Using the unnamed code at the PBE level, I obtained the maximum atomic spin moment and maximum shift of a host atom for 16 oxygen vacancies, as tabulated below.

```
crystal	crystal structure	defect	max. spin moment of an atom (μB)	max. shift of a host atom (Å)
V2O3	R-3c	O vacancy, cell of 39 atoms	1.125	0.078
V3Al3C4O4	Pm	O vacancy (next to 3 V), cell of 27 atoms	1.009	0.110
YNiO3	Pnma	O vacancy (5-fold site), cell of 39 atoms	0.999	0.149
MnAlO3	P-1	O vacancy (site 3 of 3), cell of 29 atoms	3.446	0.191
MnIn2FeO6	P-6m2	O vacancy (next to 3 Fe), cell of 29 atoms	3.149	0.200
Ba2NbFeO6	Amm2	O vacancy (next to 1 Nb), cell of 29 atoms	3.348	0.205
NiAgO2	R-3m	O vacancy, cell of 27 atoms	0.833	0.251
MnSnO3	R-3	O vacancy, cell of 39 atoms	4.051	0.276
Zn5CoO6	Cm	O vacancy (site 2 of 6), cell of 35 atoms	2.379	0.310
TiO2	Pnnm	O vacancy, +1.5% biaxial strain in the (100) plane, cell of 47 atoms	0.225	0.360
Ti3WO8	Cmmm	O vacancy (site 1 of 3), cell of 23 atoms	0.057	0.405
V2MnFeO7	C2	O vacancy (site 2 of 4), cell of 32 atoms	3.857	0.415
V2Mn2O7	C2/m	O vacancy (2-fold site), cell of 32 atoms	3.769	0.448
Hf2FeCuO6	R3	O vacancy (3-fold site), cell of 39 atoms	3.656	0.603
Ba4FeNiO8	Pc	O vacancy (site 4 of 8), cell of 27 atoms	2.518	0.739
SrCeO3	P3m1	O vacancy (9-fold site), cell of 44 atoms	0.302	0.769
```

At the upper end of the maximum shift of a host atom values lies the O vacancy in SrCeO3 with 0.769 Å. At the lower end lies the O vacancy in V2O3 with 0.078 Å. I find no clear relation between the maximum atomic spin moment and the maximum shift of a host atom in this set.